**Calculated net spin moments per atom outside the frozen 4f shells of crystals of space group Pm**

Values of net spin moments per atom outside the frozen 4f shells for 9 crystals of space group Pm are given below. They were calculated with VASP 6.6.1 at the PBE level. The atomic mass column is taken from the formula. It was not calculated.

| crystal | net moment per atom, without frozen 4f (μB) | mean atomic mass (u) |
|---|---|---|
| Tb9V3PdRe | 0.00 | 134 |
| Dy2Fe3Pd9P7 | 0.13 | 79 |
| Pr2Mn3Cu9As7 | 0.22 | 73 |
| Ho2Cr12As7 | 0.07 | 70 |
| Er2V3Cu9P7 | 0.06 | 61 |
| Pr2Mn3Cu9P7 | 0.21 | 59 |
| Nd2Cr12AsP6 | 0.04 | 56 |
| Pr2Cr12P7 | 0.04 | 53 |
| Tb2Mn12B7 | 0.54 | 50 |

For Tb2Mn12B7 the net spin moment per atom outside the frozen 4f shells is 0.54 μB, the largest value here. For Tb9V3PdRe it is 0.00 μB, the smallest value. Knowing the mean atomic mass of a crystal here says little about its net spin moment per atom outside the frozen 4f shells. The 3 crystals that contain manganese have a mean net spin moment per atom outside the frozen 4f shells of 0.32 μB. The others have a mean of 0.06 μB.

The calculations say nothing about whether each crystal can be made. Some of them exist only on paper.